## Outward shift of the neighbours and maximum gap near the Fermi level of point defects in crystals that contain phosphorus

The following table gives outward shift of the neighbours and maximum gap near the Fermi level for 16 point defects in crystals that contain phosphorus, as calculated by VASP at the r2SCAN level.

```
crystal      crystal structure                                                      defect  mean outward shift of neighbours (Å)  max. gap near the Fermi level (eV)
BPO4                       I-4                           B-on-P antisite, cell of 30 atoms                                -0.095                                6.57
Al4As3P                   Pmm2            P-on-As antisite (site 1 of 2), cell of 32 atoms                                -0.060                                1.68
Al3In2As4P                Imm2                 In vacancy (next to 4 As), cell of 29 atoms                                -0.231                                1.38
Al6SbAs4P                 C222                 Al vacancy (next to 4 As), cell of 23 atoms                                 0.033                                1.13
AlIn5As2P4                P3m1           Al-on-In antisite (site 4 of 5), cell of 36 atoms                                -0.147                                1.12
KNiPS4                P4_2/mnm                                 K vacancy, cell of 27 atoms                                -0.002                                1.05
InP                zinc blende                                 P vacancy, cell of 31 atoms                                -0.220                                1.04
AlGaAsP                    R3m                                As vacancy, cell of 27 atoms                                -0.245                                1.03
MgSnP2                   I-42d                                Sn vacancy, cell of 31 atoms                                -0.034                                0.91
In5AsP4                     Cm                  In vacancy (site 4 of 5), cell of 29 atoms                                -0.160                                0.87
Al3Ga2Sb4P                 R3m  Sb-on-Al antisite (next to 3 P and 1 Sb), cell of 30 atoms                                 0.241                                0.73
Ga5As4P                     Cm                  As vacancy (site 4 of 4), cell of 29 atoms                                -0.204                                0.62
NaCdP                   P6_3mc                                Cd vacancy, cell of 23 atoms                                 0.031                                0.50
AlIn4P5                    R3m                   P vacancy (site 3 of 5), cell of 29 atoms                                -0.273                                0.39
AlIn2SbP2                 Imm2         P vacancy (next to 2 Al and 2 In), cell of 29 atoms                                -0.271                                0.31
Al12Sb2AsP9                 Cm            P-on-Al antisite (site 8 of 8), cell of 24 atoms                                 0.047                                0.21
```

Among the crystals listed, outward shift of the neighbours is largest for the Sb-on-Al antisite in Al3Ga2Sb4P and smallest for the P vacancy in AlIn4P5, with 0.241 Å and -0.273 Å respectively. No clear dependence of outward shift of the neighbours on maximum gap near the Fermi level is apparent in these data.